Data on lattice parameter a, density and band gap for crystals of space group P-4m2 that contain sulfur

This table contains calculated lattice parameter a, density and band gap for 7 crystals of space group P-4m2 that contain sulfur. Method: PBE+D3(BJ). Program: CP2K 2026.2. The mean atomic mass is not a calculated result. It follows from the chemical formula.

| crystal | a (Å) | mean atomic mass (u) | density (g/cm³) | band gap (eV) |
|---|---|---|---|---|
| Hg6SeS5 | 4.2315 | 120 | 7.465 | 0.000 |
| CdHgTeS | 4.4220 | 118 | 6.484 | 0.000 |
| ZnHgTeS | 4.2291 | 106 | 6.529 | 0.000 |
| CdHgS2 | 4.1826 | 94 | 6.087 | 0.266 |
| Cd6SeS5 | 4.1876 | 76 | 4.882 | 0.929 |
| MgHgS2 | 4.1368 | 72 | 4.927 | 1.085 |
| Zn2SeS | 3.9057 | 60 | 4.744 | 1.561 |

Crystals with a higher density tend to have a higher mean atomic mass. An exception is ZnHgTeS: its density is higher than that of CdHgTeS (6.529 g/cm³ against 6.484 g/cm³), but its mean atomic mass is lower (106 u against 118 u). The highest density in the table belongs to Hg6SeS5 (7.465 g/cm³), the lowest density to Zn2SeS (4.744 g/cm³).